Computed formation energy and mean nearest-neighbour distance for crystals that contain tantalum

Below are the formation energy and mean nearest-neighbour distance of 12 crystals that contain tantalum. All values come from calculations with PBEsol in VASP 6.6.1.

```
crystal             formation energy (eV/atom)  mean nearest-neighbour distance (Å)
TaCuO3 (Cmcm)                            -1.97                               1.8982
ZrTiTaN3 (P3m1)                          -1.66                               2.1710
Ta3AlC2 (P6_3/mmc)                       -0.63                               2.2915
TaAg (P4/nmm)                             0.26                               2.7755
Ta3RuC2 (P6_3/mmc)                       -0.51                               2.2666
TaNbVN3 (Amm2)                           -1.33                               2.1454
Hf2TaW2C5 (C2/m)                         -0.53                               2.1881
Li2Ta2Te3O3 (R3)                         -1.25                               2.2565
TaW2Si3 (Cm)                             -0.32                               2.5326
TaGaSi (P3_212)                          -0.35                               2.6321
Ta3C2 (P6_3/mmc)                         -0.38                               2.1611
TaSbS5 (Amm2)                            -0.23                               2.4462
```

The formation energy and the mean nearest-neighbour distance tend to rise together: crystals with a higher formation energy mostly show a larger mean nearest-neighbour distance. An exception is Ta3C2 against Ta3AlC2: Ta3C2 has the higher formation energy of the two (-0.38 eV/atom against -0.63 eV/atom), yet its mean nearest-neighbour distance of 2.1611 Å is smaller than that of Ta3AlC2 (2.2915 Å). Likewise, TaSbS5 has a higher formation energy than TaGaSi (-0.23 eV/atom and -0.35 eV/atom, respectively), but the mean nearest-neighbour distance of TaSbS5 is smaller, at 2.4462 Å against 2.6321 Å. Among these crystals, TaAg has the largest mean nearest-neighbour distance, at 2.7755 Å, while TaCuO3 has the smallest, at 1.8982 Å.

These results do not show whether each crystal can be made. Some are known only on paper.